Maximum atomic spin moment, volume per atom and density for crystals of three elements

The maximum atomic spin moment, volume per atom and density of 16 crystals of three elements in this table come from PBEsol calculations in VASP 6.6.1.

```
crystal    structure  max. spin moment of an atom (μB)  volume per atom (Å³)  density (g/cm³)
MnHO2           Cmcm                               3.7                   8.6              4.2
Mg2VO3          C2/m                               2.2                   9.3              4.4
MgMnO3        I4/mcm                               2.5                   9.4              4.5
AlCo2O4       spinel                               2.8                   9.7              5.1
Fe3Co3Ni2       P2/c                               2.5                  10.7              9.0
Fe2CoNi2        R-3m                               2.4                  10.7              8.9
Fe2Co2Ni        I4mm                               2.6                  10.8              8.8
Co2Ni5Pt        Cmmm                               1.7                  11.1             11.4
Co6NiAg        P-6m2                               1.7                  11.2              9.6
CoIrSi            Pm                               0.5                  12.0             12.9
FeCo3Pd2        P3m1                               2.8                  12.1             10.2
NbMnP           Pnma                               0.9                  12.7              7.8
FeNi2Pt3      P4/mmm                               2.9                  13.0             16.1
BaNi3O4         Cmmm                               0.7                  14.3              5.5
Mn2AlAs3       P-6m2                               2.8                  16.5              6.1
GdAl3Au         I4mm                               6.8                  19.4              7.5
```

Sorting by the maximum atomic spin moment leaves the density without a clear pattern. 3 crystals here contain aluminium. Their maximum atomic spin moment averages 4.1 μB, against 2.1 μB for the others. Of all crystals here, GdAl3Au has the largest maximum atomic spin moment and CoIrSi the smallest.